The table lists maximum gap near the Fermi level and maximum atomic spin moment for 10 point defects in crystals that contain lithium. We compute all values with PBE in SIESTA. We take structures that were relaxed beforehand with PBEsol, not with the method of these calculations.

\begin{tabular}{lrrrr}
\hline
crystal & crystal structure & defect & max. gap near the Fermi level (eV) & max. spin moment of an atom (μB) \\
\hline
Li4PbSe2I2 & P4/mmm & 25\% Sb & 0.51 & 0.5 \\
LiInO2 & R-3m & N-doped, cell of 28 atoms & 1.33 & 0.6 \\
SrLiTiH6 & F-43m & Li vacancy, cell of 35 atoms & 1.34 & 0.6 \\
Li2NbSbO6 & R3 & Nb vacancy, cell of 39 atoms & 1.85 & 0.6 \\
Li2NbAsO6 & R3 & Mo-doped, cell of 40 atoms & 2.11 & 0.6 \\
Li7TaO6 & R3 & 8.33\% N & 2.83 & 0.7 \\
Li4TaAlO6 & Amm2 & Al-on-Li antisite (5-fold site), cell of 36 atoms & 3.23 & 0.6 \\
LiNbO3 & R-3 & Ge-doped, cell of 40 atoms & 3.43 & 0.2 \\
NaLiAsPN4 & I-4 & Li vacancy, cell of 31 atoms & 3.89 & 0.1 \\
LiF & rock salt & O-doped, cell of 32 atoms & 7.57 & 0.8 \\
\hline
\end{tabular}

The maximum gap near the Fermi level is largest for O-doped LiF (7.57 eV) and smallest for Li4PbSe2I2 with 25% Sb (0.51 eV). In this table the maximum atomic spin moment and the maximum gap near the Fermi level show no clear relation.